**Crystals of space group P2/m, calculated Poisson's ratio, maximum zone-centre phonon frequency without LO shift, mean nearest-neighbour distance and bulk modulus**

This table holds calculated values of the Poisson's ratio, maximum zone-centre phonon frequency without LO shift, mean nearest-neighbour distance and bulk modulus for 13 crystals of space group P2/m. All calculations used MACE-MPA-0+D3(BJ) and were run in MACE 0.3.16.

\begin{tabular}{lrrrr}
\hline
crystal & Poisson's ratio & max. phonon at Γ, no LO shift (cm⁻¹) & mean nearest-neighbour distance (Å) & bulk modulus (GPa) \\
\hline
MnPbI2Cl2 & 0.27 & 198.8 & 2.743 & 17.77 \\
InAgI2Br2 & 0.30 & 185.5 & 2.783 & 18.03 \\
MgZnI4 & 0.27 & 243.5 & 2.867 & 19.57 \\
MgZnCl4 & 0.25 & 315.1 & 2.483 & 19.79 \\
MgZnBr4 & 0.27 & 280.0 & 2.640 & 24.28 \\
Sb4Te4SeS & 0.26 & 193.3 & 2.952 & 31.59 \\
AgAsH4O4 & 0.35 & 3676.3 & 1.237 & 43.36 \\
ZrPtS4 & 0.31 & 327.5 & 2.455 & 50.68 \\
PtSnS4 & 0.27 & 330.3 & 2.435 & 51.38 \\
ZnCdH4O4 & 0.30 & 3715.3 & 1.222 & 57.85 \\
TlCu7O4 & 0.43 & 610.4 & 1.911 & 72.34 \\
LiCu7O4 & 0.46 & 829.3 & 1.826 & 116.43 \\
HfGeSn2O8 & 0.29 & 752.2 & 2.005 & 195.20 \\
\hline
\end{tabular}

As a rule, the maximum zone-centre phonon frequency without LO shift tends to be higher where the bulk modulus is higher. An example that does not fit is TlCu7O4, whose bulk modulus (72.34 GPa) is higher than that of AgAsH4O4 (43.36 GPa), although its maximum zone-centre phonon frequency without LO shift (610.4 cm⁻¹) is lower than that of AgAsH4O4 (3676.3 cm⁻¹). For the 5 entries that contain oxygen, the bulk modulus averages 97.04 GPa. The remaining entries average 29.14 GPa. Replacing one element by the one below it in the same group does not move the bulk modulus in a single direction: MgZnCl4 19.79 GPa, MgZnBr4 24.28 GPa, MgZnI4 19.57 GPa. The highest bulk modulus belongs to HfGeSn2O8, at 195.20 GPa. The lowest belongs to MnPbI2Cl2, at 17.77 GPa.